This section treats 13 point defects in crystals that contain selenium. The table gives their maximum gap near the Fermi level and change in volume per atom, each computed with PBE+D3(BJ) in VASP 6.6.1.

| crystal | crystal structure | defect | max. gap near the Fermi level (eV) | change in volume (%) |
|---|---|---|---|---|
| HfSe2 | CdI2 type | 12.5% Br, −0.75% biaxial strain in the (0001) plane | 0.34 | 1.0 |
| Mo2Se3S | P-3m1 | Nb-doped, cell of 36 atoms | 0.22 | 0.5 |
| WMo3Se2S6 | P3m1 | Br-doped, cell of 36 atoms | 0.44 | -0.3 |
| Ga2SeS | R3m | 25% Cd | 0.30 | 3.2 |
| Se5S | C2 | P-doped, cell of 36 atoms | 0.53 | -2.0 |
| WMoSe4 | P-3m1 | 16.7% Nb | 0.38 | 0.2 |
| ZrHf3Se4S4 | P3m1 | P-doped, cell of 36 atoms | 0.38 | -1.1 |
| W2TeSe3 | P3m1 | I-doped, cell of 36 atoms | 0.44 | -0.2 |
| Sn3Se2S4 | P-3m1 | 12.5% I | 0.67 | 2.6 |
| SiSe2 | P2_1/c | 6.25% Cl | 0.63 | 2.0 |
| MoSe2 | R3m | As-doped, −0.75% biaxial strain in the (0001) plane, cell of 36 atoms | 0.61 | -1.9 |
| W2Mo2Se3S5 | P3m1 | 11.1% I | 0.41 | 0.8 |
| Sn3Se5S | P3m1 | I-doped, cell of 36 atoms | 0.38 | 2.7 |

The data reveal no systematic link between the change in volume per atom and the maximum gap near the Fermi level.